For 9 films with (100) faces, the surface energy and mean nearest-neighbour distance are given in the following table. The values were obtained from calculations with EAM in LAMMPS.

```
crystal	crystal structure	film	surface energy (J/m²)	mean nearest-neighbour distance (Å)
Al3Ag(100)	C2/m	14.3 Å	1.0	2.8196
AgPd3(100)	I4/mmm	3.9 Å	1.5	2.6974
AuPd(100)	P4/nmm	4.3 Å	1.5	2.6388
Co3NiCu2(100)	C2/m	6.2 Å	1.8	2.4826
FeNi(100)	P4/nmm	6.2 Å	2.0	2.4127
CoNiCu(100)	Imm2	3.7 Å	2.0	2.4630
TaW(100)	Cmmm	4.8 Å	2.7	2.7526
WMo(100)	Cmmm	7.8 Å	2.8	2.7220
WMo5(100)	P2/m	10.9 Å	2.8	2.6748
```

No clear relation between mean nearest-neighbour distance and surface energy can be seen in this table. If only the 3 crystals that contain tungsten are considered, a mean surface energy of 2.8 J/m² is obtained, compared with 1.6 J/m² for the remaining crystals.